Computed ionisation energy, electron affinity and mean nearest-neighbour distance for films with (010) faces

Using GPAW, PBE calculations were carried out for 9 films with (010) faces. The table holds their calculated ionisation energy, electron affinity and mean nearest-neighbour distance.

| crystal | crystal structure | film | ionisation energy (eV) | electron affinity (eV) | mean nearest-neighbour distance (Å) |
|---|---|---|---|---|---|
| TiSiO4(010) | Cmmm | 6.4 Å | 7.709 | 6.21 | 1.8032 |
| BaF2(010) | Pnma | 4.1 Å | 7.510 | 1.32 | 2.5706 |
| CoNiF4(010) | Cmmm | 10.0 Å | 5.945 | 5.93 | 2.0103 |
| Ga5SbAs4(010) | Cm | 4.1 Å | 5.153 | 3.78 | 2.4644 |
| Ga3AlAs4(010) | Cm | 8.2 Å | 5.083 | 3.97 | 2.4739 |
| HfSnO4(010) | Pnc2 | 9.8 Å | 7.605 | 5.29 | 2.0226 |
| TlAgTe(010) | Pnma | 7.4 Å | 4.661 | 3.72 | 2.9344 |
| Ga2In3As5(010) | Cm | 4.2 Å | 5.153 | 3.66 | 2.5202 |
| Na2Bi2TeS3(010) | Cm | 4.2 Å | 4.896 | 2.83 | 2.6340 |

Crystals with a larger electron affinity mostly had a smaller mean nearest-neighbour distance. Against this, TlAgTe(010) had a larger electron affinity than BaF2(010) (3.72 eV and 1.32 eV), while its mean nearest-neighbour distance was larger (2.9344 Å and 2.5706 Å). The largest electron affinity in the table belonged to TiSiO4(010) (6.21 eV), the smallest to BaF2(010) (1.32 eV).